Calculated band gaps for crystals that contain selenium

For 8 crystals that contain selenium, band gaps were computed using PBEsol+SOC in GPAW, and the results are collected below. Relaxation of the structures was done separately, with PBEsol, before the runs listed here. Mean atomic masses come from the formulas, not from the calculations.

\begin{tabular}{lrrr}
\hline
crystal & structure & mean atomic mass (u) & band gap (eV) \\
\hline
Cd2SeS & P4/mmm & 84.0 & 0.0 \\
Cd2SeS & R-3m & 84.0 & 0.0 \\
ZnSe & P6\_3/mmc & 72.2 & 0.0 \\
ZnCd3Se4 & Pm & 89.8 & 0.5 \\
VCu3Se4 & P-43m & 69.7 & 0.8 \\
GeSe2 & I-42d & 76.9 & 1.3 \\
Na2Se & antifluorite & 41.7 & 1.9 \\
BeSe & zinc blende & 44.0 & 2.3 \\
\hline
\end{tabular}

Sorting by mean atomic mass puts the crystals roughly, but not strictly, in order of falling band gap. ZnCd3Se4 and ZnSe go against this: ZnCd3Se4 has the higher mean atomic mass (89.8 u against 72.2 u), yet its band gap is larger, 0.5 eV against 0.0 eV. Averaged over the 3 crystals that contain cadmium, the band gap is 0.2 eV, against 1.3 eV for the rest.